The table lists the bulk modulus, shear modulus and elastic constant C13 of 12 crystals that contain silicon. All values were calculated with MACE-MPA-0+D3(BJ) in MACE 0.3.16.

```
crystal,bulk modulus (GPa),shear modulus (GPa),C13 (GPa)
SiO2 (P3_221),37.8,42.43,14.1
SiO2 (R32),63.0,25.04,60.0
Sr3Si6N2O12 (P-3),73.4,40.14,31.6
Si3Pb3N8 (P-6),77.9,31.96,33.6
MgSiO3 (R-3c),107.0,57.46,37.9
ZrSiSe (P4/nmm),129.8,99.65,66.0
HfSiC2 (P6_3mc),168.1,18.80,120.0
ZnSiN2 (R3m),178.2,89.31,87.7
MgZnSi2O6 (R3),196.9,99.43,87.0
AlSiCN (P3m1),216.3,133.09,78.4
Hf5SiN8 (R-3m),217.2,89.84,131.0
SiC5N8 (R-3m),306.3,149.54,67.5
```

Of all entries, Hf5SiN8 shows the highest elastic constant C13, 131.0 GPa. At the other end is SiO2 (P3_221), with 14.1 GPa. A higher bulk modulus usually goes with a higher elastic constant C13 in this table. SiC5N8 goes against this. Its bulk modulus is higher than that of HfSiC2 (306.3 GPa against 168.1 GPa). Yet its elastic constant C13 is lower (67.5 GPa against 120.0 GPa). The 5 crystals that contain oxygen have a mean elastic constant C13 of 46.1 GPa. The rest average 83.5 GPa.

Whether each crystal can be made is not known from these calculations. Some are paper structures only.